# Calculated maximum zone-centre phonon frequency without LO shift and mean nearest-neighbour distance of crystals that contain tin

Listed: maximum zone-centre phonon frequency without LO shift and mean nearest-neighbour distance of 15 crystals that contain tin, computed with revPBE in SIESTA.

```
crystal,structure,"max. phonon at Γ, no LO shift (cm⁻¹)",mean nearest-neighbour distance (Å)
SnSiO4,F-43m,1032,1.6896
SnSiO4,Cmmm,787,1.8695
GeSnO4,Cmmm,725,1.9794
Sn3N4,P6_3/m,715,2.0794
ZrSnPb2O6,P4/mmm,704,2.2631
SnO2,rutile,676,2.1204
ZnSnN2,P3m1,587,2.0877
SnSiO3,cubic perovskite,549,2.0238
Cu2ZnSnS4,I-4,315,2.3816
MgSnAs2,P3m1,313,2.6497
ZnSnAs2,I-42d,216,2.5883
CdSnSeS,Pmm2,202,2.7182
Pd3Sn,Cu3Au type,181,2.8828
CuPdSn8,C222,156,2.8534
AgPdSn8,C222,141,2.8791
```

A tendency is seen: as the maximum zone-centre phonon frequency without LO shift rises, the mean nearest-neighbour distance mostly falls. Compare ZrSnPb2O6 (maximum zone-centre phonon frequency without LO shift 704 cm⁻¹, mean nearest-neighbour distance 2.2631 Å) with SnSiO3 (maximum zone-centre phonon frequency without LO shift 549 cm⁻¹, mean nearest-neighbour distance 2.0238 Å). ZrSnPb2O6 has the higher maximum zone-centre phonon frequency without LO shift, yet the larger mean nearest-neighbour distance.